Below you'll find mean nearest-neighbour distance and maximum atomic spin moment for 8 crystals that contain oxygen. These are calculated values (PBEsol, run in GPAW).

| crystal | mean nearest-neighbour distance (Å) | max. spin moment of an atom (μB) |
|---|---|---|
| Ta2MnSnO8 (C2/m) | 1.8780 | 4.3 |
| InFe3O6 (R3) | 1.9501 | 3.7 |
| BaFeO3 (cubic perovskite) | 2.1152 | 2.8 |
| HfRuPb2O6 (Fm-3m) | 2.1444 | 1.4 |
| SrCaRu2O6 (I-42m) | 2.0649 | 1.1 |
| TiVO4 (Cmmm) | 1.9246 | 0.9 |
| VSO (Pmn2_1) | 1.9776 | 0.7 |
| CuRh2O4 (spinel) | 2.0151 | 0.2 |

At the top end for mean nearest-neighbour distance is HfRuPb2O6 with 2.1444 Å. At the bottom is Ta2MnSnO8 with 1.8780 Å. There's no clear trend linking the mean nearest-neighbour distance to the maximum atomic spin moment among these crystals.